**Table of mean nearest-neighbour distance, surface energy, ionisation energy and electron affinity for films with (100) faces**

Each row gives one of 19 films with (100) faces. The columns hold the mean nearest-neighbour distance, surface energy, ionisation energy and electron affinity, as calculated with PBEsol in VASP.

```
crystal           crystal structure    film  mean nearest-neighbour distance (Å)  surface energy (J/m²)  ionisation energy (eV)  electron affinity (eV)
MgF2(100)                    rutile  11.6 Å                                 1.96                   0.77                   9.522                   3.061
GeSnO4(100)                 P-42_1m   9.2 Å                                 1.90                   1.10                   7.983                   6.337
SnSiO4(100)                 P-42_1m   6.7 Å                                 1.79                   1.07                   7.720                   5.805
ZrGeO4(100)                    Cmmm   9.8 Å                                 1.91                   1.01                   7.587                   6.962
ScInO3(100)                    C2/m  23.0 Å                                 2.05                   0.99                   6.199                   4.114
BaSrHf2O6(100)                I-42m  11.6 Å                                 2.13                   1.32                   5.854                   2.163
AlGaInN3(100)                  P2_1  14.7 Å                                 1.93                   1.72                   5.610                   4.150
Al3Ga2As3P2(100)               Imm2   4.0 Å                                 2.35                   0.67                   5.450                   3.712
Al6SbAs2P3(100)                  C2   6.0 Å                                 2.39                   0.90                   5.221                   5.196
Al3Sb2P(100)                   Imm2   8.4 Å                                 2.45                   0.67                   5.166                   4.315
Pb4TeSeS2(100)                 C2/m  21.1 Å                                 2.88                   0.48                   5.129                   4.597
Al2Ga3As5(100)                I-4m2   8.0 Å                                 2.44                   0.74                   5.125                   4.177
Al5AsP4(100)                    I-4  13.1 Å                                 2.35                   1.53                   5.107                   4.747
Ga2InAs2P(100)                I-4m2   6.1 Å                                 2.45                   0.71                   4.902                   4.862
In2CuPS2(100)                 I-4m2   8.0 Å                                 2.38                   0.56                   4.840                   4.508
In3SbP2(100)                  I-4m2   4.3 Å                                 2.54                   0.46                   4.754                   3.743
Al2Ga3Sb4P(100)                Imm2   8.5 Å                                 2.56                   0.61                   4.663                   4.325
In3Sb2As(100)                 I-4m2   6.8 Å                                 2.74                   0.49                   4.626                   4.508
Ga2InSb3(100)                  Imm2   8.8 Å                                 2.67                   0.50                   4.554                   3.983
```

- Crystals with a larger mean nearest-neighbour distance mostly have a lower ionisation energy. The tendency has exceptions.
- Compare Pb4TeSeS2(100) with In2CuPS2(100). The mean nearest-neighbour distance of Pb4TeSeS2(100) is larger, at 2.88 Å versus 2.38 Å. Its ionisation energy, at 5.129 eV versus 4.840 eV, is higher all the same.
- The mean nearest-neighbour distance ranges from 1.79 Å for SnSiO4(100) to 2.88 Å for Pb4TeSeS2(100).
- GeSnO4(100) and AlGaInN3(100) match closely in mean nearest-neighbour distance (1.90 Å, 1.93 Å). Their ionisation energy values of 7.983 eV and 5.610 eV do not.